## Computed minimum optical phonon frequency, elastic constant C33 and transverse speed of sound for crystals that contain nitrogen

This table lists 13 crystals that contain nitrogen with their minimum optical phonon frequency, elastic constant C33 and transverse speed of sound. All values were calculated with PET-OMat-S in UPET.

| crystal | structure | min. optical phonon at Γ (cm⁻¹) | C33 (GPa) | transverse speed of sound (km/s) |
|---|---|---|---|---|
| Ga2InAsN2 | P3m1 | 57 | 199 | 2.6 |
| Nb6MoN7 | R-3m | -124 | 301 | 2.7 |
| YAlN2 | R-3m | 156 | 387 | 3.9 |
| ZnSiN2 | R3m | 175 | 336 | 4.4 |
| ZrMoN2 | R-3m | 98 | 455 | 3.0 |
| Fe2N3 | P-3m1 | 163 | 634 | 4.0 |
| TiNb4CN4 | R3m | 84 | 384 | 3.9 |
| ScV2IN2 | P-6m2 | 49 | 259 | 3.6 |
| TiMoN2 | P-3m1 | 192 | 624 | 5.0 |
| TiNbN2 | P-6m2 | 222 | 695 | 5.3 |
| ZrHfCrN3 | I4mm | 128 | 400 | 3.8 |
| VGeN2 | R-3m | -89 | 234 | 4.2 |
| TiCrN2 | P4/mmm | 83 | 480 | 4.8 |

Across the table, a higher minimum optical phonon frequency is mostly found in crystals whose elastic constant C33 is higher. Against this tendency, TiCrN2 has a higher elastic constant C33 than ZnSiN2 (480 GPa against 336 GPa) but a lower minimum optical phonon frequency (83 cm⁻¹ against 175 cm⁻¹). At the top end of the elastic constant C33 range stands TiNbN2 with 695 GPa. The bottom end is Ga2InAsN2 with 199 GPa. Averaged over the 4 crystals that contain titanium, the elastic constant C33 is 546 GPa, against 356 GPa for the rest.

A negative value in the phonon frequency column marks an imaginary frequency, and a structure with one is not stable in this form. Calculations of this kind do not show whether all of these crystals can be made. Some of them exist only on paper.